### Table of effective electron mass and minimum optical phonon frequency for crystals of space group P3m1

Below are effective electron mass and minimum optical phonon frequency for 11 crystals of space group P3m1. All numbers come from PBE+D3(BJ) calculations run in VASP.

<table>
<tr><th>crystal</th><th>electron mass (mₑ)</th><th>min. optical phonon at Γ (cm⁻¹)</th></tr>
<tr><td>Ga3InTeSe3</td><td>0.08</td><td>16.8</td></tr>
<tr><td>GaInSeS</td><td>0.12</td><td>19.2</td></tr>
<tr><td>Ga2In2SeS3</td><td>0.14</td><td>17.4</td></tr>
<tr><td>Ga4SeS3</td><td>0.17</td><td>21.4</td></tr>
<tr><td>CuBiPCl</td><td>0.28</td><td>25.0</td></tr>
<tr><td>W2Se3S</td><td>0.47</td><td>27.6</td></tr>
<tr><td>HfAsI</td><td>0.47</td><td>77.0</td></tr>
<tr><td>Mo2TeS3</td><td>0.62</td><td>34.7</td></tr>
<tr><td>ZrPI</td><td>0.67</td><td>94.2</td></tr>
<tr><td>ZrAsBr</td><td>0.81</td><td>94.5</td></tr>
<tr><td>AgSbBr4</td><td>2.10</td><td>22.0</td></tr>
</table>

The minimum optical phonon frequency mostly follows the effective electron mass: the larger the one, the higher the other, with some exceptions. Compare AgSbBr4 with HfAsI. The effective electron mass of AgSbBr4 is 2.10 mₑ, that of HfAsI 0.47 mₑ, and yet the minimum optical phonon frequency of AgSbBr4 (22.0 cm⁻¹) is lower than that of HfAsI (77.0 cm⁻¹). The 4 crystals that contain gallium have a mean effective electron mass of 0.13 mₑ. The others average 0.77 mₑ.